We calculated maximum gap near the Fermi level, maximum atomic spin moment and substitution energy for 15 zinc-doped crystals with PBE, using VASP. The table gives the results.

| crystal | crystal structure | defect | max. gap near the Fermi level (eV) | max. spin moment of an atom (μB) | substitution energy (eV) |
|---|---|---|---|---|---|
| NaLiN2O6 | R-3 | Zn-doped, cell of 40 atoms | 2.65 | 0.067 | 3.146 |
| Sc2CdS4 | I-4 | Zn-doped, cell of 35 atoms | 2.36 | 0.092 | 4.124 |
| Ga2O3 | R-3c | Zn-doped, cell of 40 atoms | 2.19 | 0.092 | 2.864 |
| ScAlIn2O6 | R3 | Zn-doped, cell of 40 atoms | 2.20 | 0.097 | 5.837 |
| ScPO4 | I-4 | Zn-doped, cell of 24 atoms | 5.01 | 0.101 | 7.524 |
| Nb3Ga3N8 | Pm | Zn-doped, cell of 28 atoms | 1.53 | 0.108 | 1.962 |
| Ga2CdO4 | spinel | Zn-doped, cell of 28 atoms | 1.15 | 0.120 | 2.700 |
| MgAl2O4 | Imma | Zn-doped, cell of 28 atoms | 3.95 | 0.128 | 5.780 |
| GaInO3 | P6_3/mmc | Zn-doped, cell of 30 atoms | 1.18 | 0.134 | 2.710 |
| AlBO3 | R-3c | Zn-doped, cell of 40 atoms | 5.25 | 0.172 | 6.292 |
| ScAlMgO4 | R3m | Zn-doped, cell of 28 atoms | 3.86 | 0.181 | 5.533 |
| RbAlF4 | P4/mbm | Zn-doped, cell of 24 atoms | 6.50 | 0.224 | 7.703 |
| Li4SiGeS6 | Cm | Zn-doped, cell of 36 atoms | 1.49 | 0.229 | 1.807 |
| Li2Al3AgO6 | C2/m | Zn-doped, cell of 36 atoms | 2.32 | 0.253 | 4.942 |
| NaMnO2 | P2/c | Zn-doped, cell of 32 atoms | 0.20 | 3.545 | 1.575 |

Across these crystals, the substitution energy gives no clear indication of the maximum atomic spin moment. The largest maximum atomic spin moment is found for Zn-doped NaMnO2 and the smallest maximum atomic spin moment for Zn-doped NaLiN2O6, at 3.545 μB and 0.067 μB.